### Values of shear modulus and density for crystals that contain oxygen

Below are 8 crystals that contain oxygen. Their shear modulus and density come from calculations with AM05, run in Quantum ESPRESSO.

```
crystal  structure  shear modulus (GPa)  density (g/cm³)
SrO       P6_3/mmc                 26.0             4.28
BaGeO3        Amm2                 33.3             6.03
TiCO4        F-43m                 35.3             2.09
SrO      rock salt                 57.7             5.08
WO3         P4/nmm                 95.6             6.85
ZrO2      fluorite                111.1             6.30
HfO2      fluorite                117.5            10.96
WO3      ReO3 type                130.7             6.95
```

Of all the crystals here, HfO2 has the highest density, with 10.96 g/cm³. The lowest density is found for TiCO4, with 2.09 g/cm³. The shear modulus and the density tend to move together. A crystal with a higher shear modulus usually has a higher density as well. TiCO4 and SrO (P6_3/mmc) go against this tendency. TiCO4 has the higher shear modulus of the two (35.3 GPa and 26.0 GPa), but its density of 2.09 g/cm³ is lower than that of SrO (P6_3/mmc), which is 4.28 g/cm³.